## Maximum zone-centre phonon frequency without LO shift, minimum optical phonon frequency and density of crystals of space group R32: calculated values

This table contains 11 crystals of space group R32. For each, the maximum zone-centre phonon frequency without LO shift, minimum optical phonon frequency and density were calculated with PET-MAD-S 1.6 in UPET 0.3.1.

```
crystal     max. phonon at Γ, no LO shift (cm⁻¹)  min. optical phonon at Γ (cm⁻¹)  density (g/cm³)
InPd5                                     199.12                               72           11.435
Hf3W3Sb2                                  209.06                               77           14.888
NbRu11                                    229.26                              109           12.018
TaRu11                                    232.91                              100           12.907
CsLiNb2Se6                                264.43                             -108            5.225
Si5Sn                                     269.65                               77            4.068
GaInS3                                    361.00                               64            4.623
Li5As                                     414.97                              116            1.842
TaMo2N3                                   478.75                              168           11.104
HfNb5N6                                   676.35                              163            9.302
Na2TaNO6                                 1319.53                             -197            3.922
```

The density and the minimum optical phonon frequency appear unrelated in these data. The table lists phonon frequencies, with imaginary frequencies entered as negative numbers. Any negative entry means the structure is not stable in this arrangement.